We ran PW91 calculations in SIESTA 5.4.2 for 13 crystals of space group R-3m that contain oxygen, and the table gives their minimum direct gap and volume per atom.

```
crystal  minimum direct gap (eV)  volume per atom (Å³)
CuRhO2                      0.96                  12.1
Mg6ZnO7                     3.37                   9.8
MgZnO2                      2.76                   9.9
LiAlO2                      6.12                   8.4
LiRhO2                      1.36                   9.8
NaTlO2                      0.67                  14.3
ScAuO2                      2.16                  14.1
LiGaO2                      3.76                   9.3
AuAsO2                      1.58                  15.0
InCuO2                      0.49                  14.4
ZrTiO4                      1.81                  10.3
AlCuO2                      2.73                  10.3
MgSnO2                      1.19                  13.3
```

The largest volume per atom in the table belongs to AuAsO2, at 15.0 Å³. At the other end is LiAlO2, with 8.4 Å³. There is a tendency for the volume per atom to be smaller in crystals whose minimum direct gap is larger.

An exception appears with ScAuO2 (minimum direct gap 2.16 eV, volume per atom 14.1 Å³) and LiRhO2 (minimum direct gap 1.36 eV, volume per atom 9.8 Å³): the crystal with the larger minimum direct gap, ScAuO2, has the larger volume per atom. Of the crystals in the table, 3 contain lithium. Their mean volume per atom is 9.2 Å³, and that of the others is 12.3 Å³.